### Crystals of space group R3m compared by elastic constant C44 and formation energy

The table lists elastic constant C44 and formation energy for 9 crystals of space group R3m. All values were calculated with SevenNet-l3i5 in SevenNet 0.13.0.

| crystal | C44 (GPa) | formation energy (eV/atom) |
|---|---|---|
| AlIn3Bi2P2 | 12 | -0.03 |
| B5As4P | 59 | -0.11 |
| MnCdTe2 | 10 | -0.29 |
| Al2Cu2Pt | 49 | -0.32 |
| Ga5As4P | 28 | -0.36 |
| Mg5Te4S | 11 | -0.95 |
| GaCuO2 | 15 | -1.05 |
| CaZnO2 | 12 | -2.03 |
| BaCeO2F2 | 43 | -3.51 |

Across these rows, formation energy and elastic constant C44 vary without a clear pattern.